## Maximum gap near the Fermi level and maximum shift of a host atom for a set of point defects in crystals that contain cadmium

This table holds the maximum gap near the Fermi level and maximum shift of a host atom of 19 point defects in crystals that contain cadmium. All values were computed in the unnamed plane-wave code at the r2SCAN level.

| crystal | crystal structure | defect | max. gap near the Fermi level (eV) | max. shift of a host atom (Å) |
|---|---|---|---|---|
| MgCdSeS | P3m1 | Mg vacancy, cell of 35 atoms | 2.139 | 0.262 |
| CdSiSnO5 | C2/c | Cd vacancy, cell of 47 atoms | 2.393 | 0.223 |
| ZnCd3Te2Se2 | P3m1 | Cd-on-Se antisite (next to 3 Cd and 1 Zn), cell of 32 atoms | 0.460 | 0.406 |
| MgZnCd2TeS3 | Pm | Cd-on-Zn antisite, cell of 32 atoms | 1.565 | 0.175 |
| Cd5Te2SeS2 | R3m | S vacancy (site 2 of 2), cell of 29 atoms | 0.625 | 0.842 |
| ZnCdTe2 | R3m | Te interstitial, cell of 29 atoms | 1.212 | 1.355 |
| Cd4SeS3 | P3m1 | Se-on-S antisite (site 1 of 3), cell of 32 atoms | 1.287 | 0.097 |
| Mg2ZnCdTe4 | Cm | Te vacancy (next to 3 Mg and 1 Zn), cell of 31 atoms | 1.395 | 0.760 |
| ZnCd3Se4 | P-43m | Se vacancy, cell of 31 atoms | 1.829 | 0.647 |
| ZnCd2Se2S | I-4m2 | S interstitial, cell of 31 atoms | 1.172 | 1.183 |
| Zn2CdSe3 | P3m1 | Cd-on-Zn antisite (site 4 of 4), cell of 48 atoms | 1.338 | 0.148 |
| Zn3CdHg3Te7 | R3m | Hg vacancy (site 3 of 3), cell of 41 atoms | 0.366 | 0.332 |
| BaSrCd4P4 | C2/m | Cu interstitial, cell of 31 atoms | 0.805 | 0.239 |
| Cd6SeS5 | P3m1 | Cd vacancy (site 4 of 6), cell of 35 atoms | 1.402 | 0.128 |
| ZnCd2Hg2S5 | Cm | Cd vacancy (site 1 of 2), cell of 49 atoms | 0.980 | 0.217 |
| MgZnCd2S2O2 | Amm2 | Cd vacancy, cell of 31 atoms | 1.795 | 0.731 |
| BaCdPF | P4/nmm | F vacancy, cell of 31 atoms | 1.143 | 0.111 |
| Zn5CdO6 | P3m1 | Zn interstitial, cell of 37 atoms | 0.319 | 1.339 |
| Cd2TeSe | P-4m2 | Se vacancy, cell of 31 atoms | 1.362 | 0.768 |

Sorted by maximum gap near the Fermi level, the crystals show no clear pattern in their maximum shifts of a host atom. The maximum gap near the Fermi level is almost equal for the Te vacancy in Mg2ZnCdTe4 (1.395 eV) and the Cd vacancy in Cd6SeS5 (1.402 eV), but the maximum shift of a host atom is 0.760 Å for the first and 0.128 Å for the second.